## Calculated densities of states near the Fermi level of crystals of two elements

What follows is a table of densities of states near the Fermi level for 6 crystals of two elements, computed with VASP at the PBE+rVV10L level. The crystal structures used here had already been relaxed with LDA before these calculations were run. The column with the mean atomic mass is taken from the formula of each crystal rather than from the calculations.

| crystal | mean atomic mass (u) | DOS within 0.2 eV of the Fermi level (states/eV per atom) |
|---|---|---|
| TiB (Pnma) | 29 | 0.489 |
| YB6 (Pm-3m) | 22 | 0.118 |
| NiGe (Pnma) | 66 | 0.292 |
| SiC (rock salt) | 20 | 0.120 |
| Ti2Ag (I4/mmm) | 68 | 0.720 |
| CoPd (P-3m1) | 83 | 0.782 |

A higher mean atomic mass mostly goes together with a higher density of states near the Fermi level in this set, with some exceptions. One departure from this trend is YB6: its mean atomic mass of 22 u is higher than that of SiC (20 u), yet its density of states near the Fermi level, 0.118 states/eV per atom, is lower than the 0.120 states/eV per atom of SiC. Of all entries, CoPd has the highest density of states near the Fermi level, at 0.782 states/eV per atom, while YB6 has the lowest density of states near the Fermi level, at 0.118 states/eV per atom.